Below are calculated values of the lattice parameter a, Young's modulus and bulk modulus for 7 crystals of space group P-42m that contain sulfur. The method is MACE-MPA-0, and the program is MACE 0.3.16.

| crystal | a (Å) | Young's modulus (GPa) | bulk modulus (GPa) |
|---|---|---|---|
| CaCdHg6S8 | 6.042 | 34.26 | 46.49 |
| MgCd3Se2S2 | 6.039 | 39.63 | 45.48 |
| ZnCdHg2S4 | 5.844 | 48.45 | 53.13 |
| Zn4TeSeS2 | 5.698 | 66.21 | 56.14 |
| Zn2CdHgS4 | 5.655 | 60.61 | 58.71 |
| CaBe6CdS8 | 5.216 | 61.35 | 71.28 |
| Au8SO3 | 4.878 | 15.37 | 75.47 |

As a tendency, the bulk modulus is lower in crystals whose lattice parameter a is larger. This does not hold for every pair. Compare CaCdHg6S8 with MgCd3Se2S2. The lattice parameter a is larger for CaCdHg6S8 (6.042 Å) than for MgCd3Se2S2 (6.039 Å). Still, the bulk modulus of CaCdHg6S8 is higher, at 46.49 GPa against 45.48 GPa. Among the crystals, 3 contain mercury. Their mean lattice parameter a is 5.847 Å, against 5.458 Å for the rest. The lattice parameter a ranges from 4.878 Å for Au8SO3 to 6.042 Å for CaCdHg6S8.